Given below are net spin moment per atom and band gap of 7 crystals that contain chromium, as calculated with vdW-DF-C09 using SIESTA. Structures were relaxed beforehand with PBE, not with the method used here.

| crystal | structure | net moment per atom (μB) | band gap (eV) |
|---|---|---|---|
| MgCr2O4 | Cmcm | 0.000 | 1.38 |
| ZnCr2O4 | spinel | 0.857 | 0.94 |
| CrAuO2 | R-3m | 0.750 | 0.33 |
| ZnCr2Se4 | spinel | 0.857 | 0.22 |
| ZrHf2CrC4 | C2/m | 0.200 | 0.00 |
| Cr2FeSe2S2 | C2/m | 0.292 | 0.00 |
| ZnCr2S4 | spinel | 0.855 | 0.00 |

The band gap and the net spin moment per atom vary independently of each other in this set, as far as can be seen. Averaged over the 3 crystals that contain zinc, the net spin moment per atom is 0.856 μB. Over the remaining crystals it is 0.310 μB. Going down a group in the series ZnCr2O4 0.857 μB, ZnCr2S4 0.855 μB, ZnCr2Se4 0.857 μB, the net spin moment per atom does not change in one direction only.